## Calculated degree of spin polarisation near the Fermi level and formation energy of crystals that contain copper

For 8 crystals that contain copper, the degree of spin polarisation near the Fermi level and formation energy were calculated with PBE, using GPAW 26.7.0. The values are given in the table below. It should be noted that the mean atomic mass is taken from the formula rather than from the calculations.

| crystal | structure | degree of spin polarisation (%) | formation energy (eV/atom) | mean atomic mass (u) |
|---|---|---|---|---|
| Ti2ZnCuO6 | R3 | 100 | -2.11 | 32.07 |
| MgTiCu2O4 | P-6m2 | 25 | -1.60 | 32.91 |
| MgCdCu2O4 | Pm | 69 | -1.02 | 40.98 |
| ScMn2CuS4 | P4/mmm | 33 | -0.53 | 43.33 |
| In2CuSnO6 | P-6m2 | 45 | -1.21 | 50.79 |
| TiCoNiCu | P4mm | 18 | -0.24 | 57.26 |
| Co9Cu | Amm2 | 59 | 0.04 | 59.39 |
| CoCu2 | fluorite | 76 | 0.67 | 62.01 |

Ti2ZnCuO6 is found to have the highest degree of spin polarisation near the Fermi level in the table (100 %), while TiCoNiCu has the lowest (18 %). In this set of crystals, the degree of spin polarisation near the Fermi level shows no clear dependence on the mean atomic mass.